**Notes on minimum direct gap and volume per atom of crystals that contain niobium**

This table holds the minimum direct gap and volume per atom of 9 crystals that contain niobium, calculated with PBE in VASP 6.6.1.

| crystal | structure | minimum direct gap (eV) | volume per atom (Å³) |
|---|---|---|---|
| KNbSe2 | P6_3/mmc | 1.1 | 23.3 |
| LiNbO3 | cubic perovskite | 2.5 | 12.4 |
| Nb2O5 | Cm | 2.6 | 13.1 |
| K2NbSbO6 | P4/mmm | 1.1 | 13.0 |
| Na2NbBiO6 | R3 | 1.3 | 13.1 |
| AgNbO3 | R3c | 2.3 | 12.6 |
| LaNbO4 | Cmmm | 2.4 | 15.0 |
| La3NbO7 | Cmmm | 3.1 | 15.5 |
| Ta3NbO10 | P4mm | 1.3 | 19.2 |

I see no clear relation between minimum direct gap and volume per atom in this table.